The table lists the density of states near the Fermi level and work function of 8 sheets that contain tellurium, calculated with r2SCAN+rVV10 in VASP. All crystal structures had previously been relaxed using rev-vdW-DF2.

| crystal | form | DOS within 0.2 eV of the Fermi level (states/eV per atom) | work function (eV) |
|---|---|---|---|
| FeTe | 3 layers | 0.5 | 4.843 |
| HfNbTe2Se2 | 2 layers | 0.5 | 4.850 |
| HfTaTe4 | 2 layers | 0.5 | 4.589 |
| Ni2SbTe2 | 3 layers | 0.5 | 4.865 |
| CrTe2 | 2 layers | 0.5 | 5.436 |
| PtTe | 2 layers | 0.4 | 4.819 |
| HfCrTe2S2 | 2 layers | 0.3 | 5.617 |
| TaCrTe4 | 2 layers | 0.2 | 4.770 |

Among these crystals, the work function is largest for HfCrTe2S2 (5.617 eV) and smallest for HfTaTe4 (4.589 eV). In this set, the work function does not follow the density of states near the Fermi level in any clear way. Averaged over the 3 crystals that contain chromium, the work function is 5.274 eV. The remaining crystals average 4.793 eV.